Below are the shear modulus, longitudinal speed of sound and linear thermal expansion coefficient at 300 K of 6 crystals of the Cu3Au type. They come from PBEsol calculations in Quantum ESPRESSO 7.5.

| crystal | shear modulus (GPa) | longitudinal speed of sound (km/s) | linear thermal expansion at 300 K (×10⁻⁶/K) |
|---|---|---|---|
| CaLa3 | 14.95 | 2.936 | 9.85 |
| LaIn3 | 33.30 | 3.661 | 16.67 |
| Pt3Sn | 70.30 | 4.234 | 11.49 |
| HfIr3 | 169.76 | 5.069 | 6.45 |
| ZrIr3 | 166.49 | 5.340 | 6.57 |
| TiIr3 | 187.01 | 5.590 | 6.54 |

The linear thermal expansion coefficient at 300 K is largest for LaIn3, at 16.67 ×10⁻⁶/K, and smallest for HfIr3, at 6.45 ×10⁻⁶/K. Linear thermal expansion coefficient at 300 K and shear modulus mostly run in opposite directions. A larger linear thermal expansion coefficient at 300 K usually comes with a lower shear modulus. Compare LaIn3 with CaLa3. The linear thermal expansion coefficient at 300 K of LaIn3 is larger, at 16.67 ×10⁻⁶/K against 9.85 ×10⁻⁶/K. But its shear modulus is higher, at 33.30 GPa against 14.95 GPa. Consider TiIr3 6.54 ×10⁻⁶/K, ZrIr3 6.57 ×10⁻⁶/K, HfIr3 6.45 ×10⁻⁶/K. Here one element is replaced by the next one down its group. The linear thermal expansion coefficient at 300 K rises at some steps and falls at others.